Calculated band gaps for crystals that contain arsenic

What you see in the table are the band gaps of 14 crystals that contain arsenic, calculated with LAK using VASP 6.6.1. The geometry of each crystal comes from an earlier relaxation with PBE. We didn't compute the mean atomic mass. It is set by the formula of each crystal.

\begin{tabular}{lrr}
\hline
crystal & mean atomic mass (u) & band gap (eV) \\
\hline
In4SbAs3 (P3m1) & 100.73 & 0.00 \\
In5Sb3As2 (I-4m2) & 108.92 & 0.00 \\
Ga2In2Sb3As (R3m) & 101.16 & 0.00 \\
Nb2BiAsS4 (P-3m1) & 74.74 & 0.00 \\
GaIn3Sb2As2 (Cm) & 100.94 & 0.00 \\
GaInAs2 (P3m1) & 83.60 & 0.20 \\
AlIn3Sb2As2 (Pmm2) & 95.60 & 0.30 \\
Zn2PbAsP (P4mm) & 88.77 & 0.41 \\
InBAsP (I2\_12\_12\_1) & 57.88 & 0.59 \\
FeAs2 (Pnnm) & 68.56 & 0.72 \\
Al3Sb2As (P3m1) & 66.56 & 0.97 \\
MnAs2O6 (P-31m) & 33.42 & 1.47 \\
Al5Sb3As2 (I-4m2) & 65.00 & 1.63 \\
Al2In2AsP3 (R3m) & 56.43 & 2.09 \\
\hline
\end{tabular}

For the 4 crystals that contain aluminium, the band gap averages 1.25 eV, compared with 0.34 eV for the remaining ones. In general, a larger band gap comes with a lower mean atomic mass in this table, with some exceptions. One pair that breaks the pattern is AlIn3Sb2As2 and Nb2BiAsS4. The band gap of AlIn3Sb2As2 is 0.30 eV and that of Nb2BiAsS4 is 0.00 eV, yet the mean atomic mass of AlIn3Sb2As2, 95.60 u, is higher than the 74.74 u of Nb2BiAsS4. Calculations like these do not tell us whether all of these crystals can be made, and some exist only on paper.